We calculated volume per atom and maximum zone-centre phonon frequency without LO shift for 17 crystals with the rock-salt structure. The method was optB88-vdW and the program was CP2K. The results are collected in the table below.

```
crystal  volume per atom (Å³)  max. phonon at Γ, no LO shift (cm⁻¹)
PbS                      28.1                                    41
LaBi                     37.2                                   106
AlSb                     24.8                                   125
LaAs                     29.9                                   130
PdTe                     22.8                                   133
YBi                      31.9                                   135
AlAs                     19.0                                   144
YN                       14.7                                   184
TaP                      16.3                                   251
TiAs                     17.7                                   254
ZrP                      18.7                                   310
NbN                      11.0                                   373
KH                       22.1                                   493
TiN                       9.6                                   505
VC                        9.1                                   530
TaC                      11.1                                   540
TaB                      12.1                                   571
```

- Sorting the rows by volume per atom reveals a pattern. Crystals whose volume per atom is larger tend to have a maximum zone-centre phonon frequency without LO shift that is lower, though not in every case.
- KH and YN go against this tendency. KH has the larger volume per atom of the two (22.1 Å³ and 14.7 Å³), but its maximum zone-centre phonon frequency without LO shift of 493 cm⁻¹ is higher than that of YN, which is 184 cm⁻¹.
- The same kind of exception appears for YBi and AlSb. Although YBi has the larger volume per atom of the two (31.9 Å³ against 24.8 Å³), its maximum zone-centre phonon frequency without LO shift of 135 cm⁻¹ is higher than that of AlSb, which is 125 cm⁻¹.
- LaBi has the largest volume per atom in the table, 37.2 Å³. At the other end, VC has the smallest volume per atom, 9.1 Å³.